## Phonon-limited resistivity at 300 K, electron–phonon coupling constant, longitudinal speed of sound and band gap of crystals that contain gallium

Using the unnamed code with r2SCAN, we calculated the phonon-limited resistivity at 300 K, electron–phonon coupling constant, longitudinal speed of sound and band gap for 6 crystals that contain gallium. The table shows what came out.

```
crystal	resistivity from phonons at 300 K (μΩ cm)	electron–phonon coupling λ	longitudinal speed of sound (km/s)	band gap (eV)
Ga2Pt (antifluorite)	10.9	0.69	3.930	0.00
AlGaAu (half-Heusler)	7.3	0.44	4.111	0.00
BaAlGa (P-6m2)	75.0	0.45	4.238	0.00
Ga2Au (antifluorite)	10.2	0.57	3.345	0.00
TiGa2Ag (P-6m2)	35.2	0.56	4.969	0.00
GaCo (CsCl type)	6.6	0.11	5.813	0.00
```

The longitudinal speed of sound spans from 3.345 km/s for Ga2Au to 5.813 km/s for GaCo. Crystals with a higher longitudinal speed of sound mostly have a smaller electron–phonon coupling constant. The tendency does not hold everywhere. Compare TiGa2Ag and AlGaAu: the longitudinal speed of sound is 4.969 km/s for TiGa2Ag and 4.111 km/s for AlGaAu, while the electron–phonon coupling constant is 0.56 for TiGa2Ag and 0.44 for AlGaAu, so the electron–phonon coupling constant of TiGa2Ag is larger.